Crystals that contain selenium, calculated formation energy and volume per atom

Below are 18 crystals that contain selenium with their formation energy and volume per atom. All values were calculated with vdW-DF3-opt2 using Quantum ESPRESSO 7.5.

```
crystal        structure  formation energy (eV/atom)  volume per atom (Å³)
Sc2GeSe4             R3m                     −1.2711                24.006
Pb3Te2Se           P-3m1                     −0.4487                32.577
Hf2TeSe2S           P3m1                     −1.3233                25.224
GaCd2AgSe2S2        Fmm2                     −0.5752                24.902
Cd2SeS             I-42d                     −0.6279                27.174
CaSn3Se4           Pm-3m                     −0.9100                26.835
Zn4SeS3            P-43m                     −0.8343                20.333
Zn4Se3S            P-43m                     −0.7196                21.960
Sn3Te2Se           P-3m1                     −0.3618                30.426
Cd3Te2Se           P-3m1                     −0.3283                26.029
Ca3SnSe4           Pm-3m                     −1.7393                25.900
AlAgHg2Se4         I-42m                     −0.3935                26.896
Cu2GeSe3              Cm                     −0.1619                21.927
LiInSeS       I2_12_12_1                     −0.9551                24.308
Au2GeSe3              Cm                      0.0125                24.659
Nb2PdSe2S4          C2/m                     −0.9098                19.984
Pt2TeSe2S           P3m1                     −0.3684                20.867
LiGaSeS       I2_12_12_1                     −1.0153                21.494
```

Volume per atom ranges from 19.984 Å³ for Nb2PdSe2S4 to 32.577 Å³ for Pb3Te2Se. Sorting by volume per atom gives no recognisable order in formation energy. The 9 crystals that contain sulfur have a mean volume per atom of 22.916 Å³, the others one of 26.584 Å³.